The following table contains calculated defect formation energy, maximum gap near the Fermi level and outward shift of the neighbours for 6 aluminium vacancies. The calculations used r2SCAN+D3(BJ) as implemented in the unnamed plane-wave code.

| crystal | crystal structure | defect | defect formation energy (eV) | max. gap near the Fermi level (eV) | mean outward shift of neighbours (Å) |
|---|---|---|---|---|---|
| Al4SnO8 | C2/m | Al vacancy (4-fold site), cell of 38 atoms | 13.111 | 3.263 | 0.133 |
| AlGaO3 | R32 | Al vacancy, cell of 39 atoms | 13.146 | 4.321 | 0.168 |
| Mg2Al3GaO8 | R-3m | Al vacancy, cell of 27 atoms | 12.788 | 4.126 | 0.185 |
| ScAlGa2O6 | R3 | Al vacancy, cell of 39 atoms | 12.870 | 3.907 | 0.222 |
| NaLiAl2Se4 | C222_1 | Al vacancy (site 1 of 2), cell of 31 atoms | 5.121 | 1.466 | -0.205 |
| AlB2PN2 | Cm | Al vacancy, cell of 35 atoms | 6.096 | 0.425 | 0.040 |

The Al vacancy in AlGaO3 has the highest defect formation energy in the table, 13.146 eV. The lowest value, 5.121 eV, belongs to the Al vacancy in NaLiAl2Se4. Where the maximum gap near the Fermi level is larger, the defect formation energy is mostly higher too. Although the Al vacancy in Mg2Al3GaO8 has a larger maximum gap near the Fermi level than the Al vacancy in Al4SnO8 (4.126 eV and 3.263 eV), its defect formation energy of 12.788 eV is lower than the 13.111 eV of the Al vacancy in Al4SnO8. Among the crystals, the 3 that contain gallium average 12.935 eV in defect formation energy, against 8.109 eV for the remainder. Defect energies are stated for neutral defects, with the pure elements as the reservoir for atoms added or removed.